Calculated substitution energy and maximum gap near the Fermi level of point defects in crystals that contain carbon

For 10 point defects in crystals that contain carbon, the table lists substitution energy and maximum gap near the Fermi level as calculated at the PBE level in ABINIT.

| crystal | crystal structure | defect | substitution energy (eV) | max. gap near the Fermi level (eV) |
|---|---|---|---|---|
| SiC7 | P-42m | B-doped, +0.8% biaxial strain in the (001) plane, cell of 32 atoms | 0.375 | 1.79 |
| Si5GeC6 | P3m1 | B-doped, cell of 48 atoms | 1.606 | 1.31 |
| SiC | wurtzite | As-doped, +1.5% biaxial strain in the (0001) plane, cell of 36 atoms | 4.104 | 1.81 |
| Si5SnC6 | P3m1 | Ga-doped, cell of 36 atoms | 2.035 | 1.15 |
| Al4C3 | R-3m | Sn-doped, cell of 28 atoms | 3.688 | 1.09 |
| Al2CS | R3m | P-doped, −3.6% biaxial strain in the (0001) plane, cell of 28 atoms | 0.171 | 0.54 |
| C | diamond | P-doped, cell of 54 atoms | 6.491 | 3.74 |
| GeSiC2 | P-4m2 | In-doped, cell of 32 atoms | 2.697 | 1.38 |
| Si4SnC5 | P3m1 | In-doped, cell of 40 atoms | 0.612 | 0.87 |
| Si2SnC3 | P3m1 | Al-doped, cell of 24 atoms | -1.868 | 0.78 |

P-doped C has the highest substitution energy in the table, at 6.491 eV, and Al-doped Si2SnC3 the lowest, at -1.868 eV. Crystals with a larger maximum gap near the Fermi level mostly have a higher substitution energy as well. B-doped SiC7 goes against this. Its maximum gap near the Fermi level is larger than that of Sn-doped Al4C3 (1.79 eV against 1.09 eV), yet its substitution energy is lower (0.375 eV against 3.688 eV). With maximum gap near the Fermi level values of 1.79 eV and 1.81 eV, B-doped SiC7 and As-doped SiC are almost equal in this respect, yet their substitution energy differs clearly: 0.375 eV against 4.104 eV. I treat the defects as neutral and give their energies for atoms exchanged with the pure elements.